## Table of ionisation energy and surface energy, films with (001) faces that contain oxygen

Below are ionisation energy and surface energy of 18 films with (001) faces that contain oxygen. The values come from PBE calculations run in SIESTA.

| crystal | crystal structure | film | ionisation energy (eV) | surface energy (J/m²) |
|---|---|---|---|---|
| Ba2SnO4(001) | I4/mmm | 19.9 Å | 3.29 | 0.6 |
| ZrHfO4(001) | P2_1 | 5.3 Å | 4.49 | 2.0 |
| LaInO3(001) | Pnma | 5.8 Å | 4.69 | 1.0 |
| MgO(001) | rock salt | 12.7 Å | 5.06 | 1.0 |
| SrMgO2(001) | Pnma | 11.4 Å | 5.19 | 1.1 |
| TiO2(001) | P4_2/mnm | 7.4 Å | 5.35 | 1.7 |
| MgZn2O3(001) | Immm | 18.0 Å | 5.37 | 1.8 |
| HfO2(001) | I4_1/amd | 7.9 Å | 5.69 | 1.3 |
| MgTi2O5(001) | Cmcm | 5.1 Å | 5.73 | 1.2 |
| HfTiO4(001) | P2/c | 10.2 Å | 5.84 | 1.1 |
| YTaO4(001) | P2_1/c | 11.3 Å | 5.93 | 1.1 |
| ScInO3(001) | C2/m | 13.1 Å | 6.35 | 0.8 |
| CdSnO3(001) | Pnma | 8.3 Å | 6.49 | 1.1 |
| Al2O3(001) | C2/m | 11.0 Å | 6.62 | 1.7 |
| GeO2(001) | C2/m | 19.2 Å | 7.22 | 0.4 |
| ZnSnO3(001) | C2/m | 12.0 Å | 7.57 | 0.7 |
| AlPO4(001) | P2_1 | 9.0 Å | 7.73 | 0.9 |
| SiO2(001) | P4_12_12 | 7.1 Å | 8.16 | 1.9 |

SiO2(001) has the highest ionisation energy, 8.16 eV. Ba2SnO4(001) has the lowest, 3.29 eV. Ionisation energy and surface energy show no clear relation in this table.